The following table holds results for 10 crystals that contain sulfur, namely their band gaps. These were computed with PBE in GPAW with local orbitals. The mean atomic mass in the table is not a result of the calculations. It follows directly from the chemical formula.

| crystal | structure | mean atomic mass (u) | band gap (eV) |
|---|---|---|---|
| MgBeS4 | P2_1/c | 26.9 | 2.09 |
| MnS2 | Fd-3m | 39.7 | 0.00 |
| Mg2TeS | P4/mmm | 52.1 | 0.94 |
| ZrWS8 | P422 | 53.2 | 0.00 |
| TaVS5 | I4mm | 56.0 | 0.00 |
| SnS2 | Fd-3m | 60.9 | 1.23 |
| MgCdSeS | P3m1 | 61.9 | 1.32 |
| GeSn3TeS7 | R3m | 65.1 | 0.19 |
| BaS2 | Cmmm | 67.2 | 1.16 |
| AgHgAsS3 | Cc | 79.9 | 1.21 |

Among the crystals, 3 contain magnesium. Their mean band gap is 1.45 eV, compared with 0.54 eV for the remaining ones. Knowing the band gap of a crystal in this set says little about its mean atomic mass.